Calcium vacancies: calculated maximum atomic spin moment, maximum shift of a host atom and outward shift of the neighbours

We calculated the maximum atomic spin moment, maximum shift of a host atom and outward shift of the neighbours of 10 calcium vacancies with r2SCAN, using the unnamed plane-wave code, and collect the results in the table below.

| crystal | crystal structure | defect | max. spin moment of an atom (μB) | max. shift of a host atom (Å) | mean outward shift of neighbours (Å) |
|---|---|---|---|---|---|
| CsCaH3 | R-3m | Ca vacancy, −1% biaxial strain in the (111) plane, cell of 44 atoms | 0.23 | 0.2 | 0.094 |
| Ca3SiO5 | R3m | Ca vacancy (site 1 of 3), cell of 26 atoms | 0.77 | 0.5 | 0.247 |
| SrCaF4 | P4/mmm | Ca vacancy, cell of 47 atoms | 0.18 | 0.2 | 0.219 |
| CaNi3O4 | Pm-3n | Ca vacancy, cell of 31 atoms | 0.31 | 0.1 | 0.015 |
| Ba2CaWO6 | I4/m | Ca vacancy, cell of 39 atoms | 0.13 | 0.2 | 0.038 |
| CaSO4 | Cmcm | Ca vacancy, cell of 47 atoms | 0.13 | 0.2 | 0.083 |
| CaCl2O4 | – | Ca vacancy, sheet, cell of 27 atoms | 0.08 | 0.5 | 0.424 |
| CaSeO4 | I4_1/a | Ca vacancy, cell of 23 atoms | 0.28 | 0.2 | 0.049 |
| CaGa2O4 | spinel | Ca vacancy, cell of 27 atoms | 0.48 | 0.1 | 0.043 |
| CaFeSeO | Pnma | Ca vacancy, cell of 31 atoms | 3.53 | 0.4 | 0.343 |

No systematic correlation between the maximum atomic spin moment and the maximum shift of a host atom is apparent in these data. Among the crystals considered, the Ca vacancy in CaFeSeO has the largest maximum atomic spin moment (3.53 μB), whereas the Ca vacancy in CaCl2O4 has the smallest maximum atomic spin moment (0.08 μB).